# Computed work function and density of states near the Fermi level for a set of films with (110) faces

The table below lists the work function and density of states near the Fermi level of 9 films with (110) faces. All values were calculated with rVV10 in VASP. The crystal structures used here had been relaxed beforehand with a different method, PBE.

```
crystal	crystal structure	film	work function (eV)	DOS within 0.2 eV of the Fermi level (states/eV per atom)
AlGeAsSe(110)	P4/mmm	5.5 Å	4.53	0.23
TiMoSi4(110)	F222	8.2 Å	4.43	0.54
TiN(110)	rock salt	7.5 Å	3.38	0.54
TaVC2(110)	P4/mmm	10.9 Å	4.10	0.56
ZrTiN2(110)	P4/mmm	4.5 Å	3.08	0.61
AlFeCo2(110)	P4/mmm	8.1 Å	4.95	0.63
Hf2NiRu(110)	Heusler	9.1 Å	4.26	0.75
CoPt(110)	P4/mmm	9.5 Å	5.32	1.37
MgRh(110)	CsCl type	4.4 Å	4.06	1.58
```

The density of states near the Fermi level does not follow the work function in any clear way for the crystals listed here. The work function of TaVC2(110) (4.10 eV) is close to that of MgRh(110) (4.06 eV). Their density of states near the Fermi level, however, differs clearly, with 0.56 states/eV per atom for TaVC2(110) against 1.58 states/eV per atom for MgRh(110). The lowest density of states near the Fermi level in this set, 0.23 states/eV per atom, belongs to AlGeAsSe(110), and the highest density of states near the Fermi level, 1.58 states/eV per atom, belongs to MgRh(110).